## Crystals that contain sulfur compared by densities of states near the Fermi level

The table lists the densities of states near the Fermi level of 16 crystals that contain sulfur, calculated with r2SCAN+rVV10 in VASP. All crystal structures had first been relaxed with r2SCAN. The formula alone fixes the mean atomic mass, so it is not a result of the calculations.

| crystal | structure | DOS within 0.2 eV of the Fermi level (states/eV per atom) | mean atomic mass (u) |
|---|---|---|---|
| In2GeS4 | I-4m2 | 0.12 | 61.5 |
| ZnCu2PbSe2S2 | Fmm2 | 0.28 | 77.7 |
| ScP2S4I | P4/mmm | 0.27 | 45.3 |
| CdCu2S2 | I4/mmm | 0.28 | 60.7 |
| ZrSiS4 | R-3m | 0.46 | 41.3 |
| Ga4Te3S3 | Immm | 0.39 | 75.8 |
| In2GeTe2S2 | Imm2 | 0.24 | 88.8 |
| LaTiSO2 | P4/mmm | 0.37 | 50.2 |
| YNbCS | R3m | 0.25 | 56.5 |
| BeCu2S2 | I4/mmm | 0.25 | 40.0 |
| Ni3S2 | R32 | 0.40 | 48.0 |
| TaPbS2 | P6_3/mmc | 0.31 | 113.1 |
| Ta2S5 | Cmmm | 0.50 | 74.6 |
| Pb2TeS | Fmmm | 0.17 | 143.5 |
| ScSb2S4I | P4/mmm | 0.21 | 68.0 |
| ScAs2S4I | P4/mmm | 0.29 | 56.2 |

Ta2S5 has the highest density of states near the Fermi level in the table, 0.50 states/eV per atom. In2GeS4 has the lowest density of states near the Fermi level, 0.12 states/eV per atom. Here the density of states near the Fermi level does not follow the mean atomic mass in any clear pattern. Across ScP2S4I 0.27 states/eV per atom, ScAs2S4I 0.29 states/eV per atom, ScSb2S4I 0.21 states/eV per atom, where one element moves down its group, the density of states near the Fermi level shows no steady trend.